The band gap and volume per atom given below for 10 crystals of three elements were obtained from revPBE+D3 calculations performed with SIESTA. Unlike the other columns, the mean atomic mass is obtained from the formula alone and not from the calculations.

```
crystal          structure  mean atomic mass (u)  band gap (eV)  volume per atom (Å³)
GaIn3Sb4             P-43m                   113           0.00                  34.4
In3Sb2P               Imm2                   103           0.00                  32.4
ZnHg3Se4             P-43m                   123           0.00                  26.6
InCuSe2              I-42d                    84           0.00                  24.8
CsCdF3    cubic perovskite                    60           3.40                  19.5
CsSbF6                 R-3                    46           4.39                  19.2
MgAgP                 Pnma                    54           0.00                  17.6
CdSnO2              P4/nmm                    66           1.19                  16.2
MgZnO2              Pmn2_1                    30           2.00                  12.4
AlGaO3                 R3c                    29           3.68                   9.3
```

- The volume per atom ranges from 9.3 Å³ for AlGaO3 to 34.4 Å³ for GaIn3Sb4.
- There is a broad tendency for the volume per atom to increase with the mean atomic mass: entries with a higher mean atomic mass mostly show a larger volume per atom.
- A comparison of CdSnO2 and CsSbF6 runs against this tendency. CdSnO2 has the higher mean atomic mass of the two (66 u against 46 u), while its volume per atom (16.2 Å³) is smaller than that of CsSbF6 (19.2 Å³).

It is well established that revPBE+D3 tends to give band gaps below the measured ones.